Calculated with PW91 in FLEUR, the band gaps of 10 crystals of space group R-3 that contain oxygen are summarized in the following table. Structural relaxation had been carried out beforehand with PBEsol. From the formula alone, the mean atomic mass is fixed, so it is not a computed result. Whether each of these crystals can actually be made is not established by such calculations. Some are known only on paper.

```
crystal	mean atomic mass (u)	band gap (eV)
La2PtSnO6	68.76	0.00
ZnSnO3	46.42	1.51
Na2NbBiO6	44.39	1.14
La2ScAlO6	44.58	4.36
La2PtGeO6	64.15	0.00
MgSnO3	38.20	2.81
Nd2AlGaO6	48.12	0.00
Li2NbBiO6	41.18	1.45
CdTiO3	41.65	3.05
La2PtSiO6	59.70	0.00
```

There is a clear tendency for the band gap to be smaller in crystals whose mean atomic mass is higher. One departure from this trend involves La2ScAlO6 and Li2NbBiO6: although the mean atomic mass of La2ScAlO6 is higher (44.58 u versus 41.18 u), its band gap, 4.36 eV, is larger than that of Li2NbBiO6, 1.45 eV. A further exception is ZnSnO3 compared with Na2NbBiO6: its mean atomic mass is higher (46.42 u against 44.39 u), yet its band gap is larger (1.51 eV against 1.14 eV). The mean atomic mass hardly distinguishes Na2NbBiO6 (44.39 u) from La2ScAlO6 (44.58 u), but the band gap does, at 1.14 eV and 4.36 eV. Averaged over the 3 crystals that contain platinum, the band gap is 0.00 eV. The remaining ones average 2.05 eV.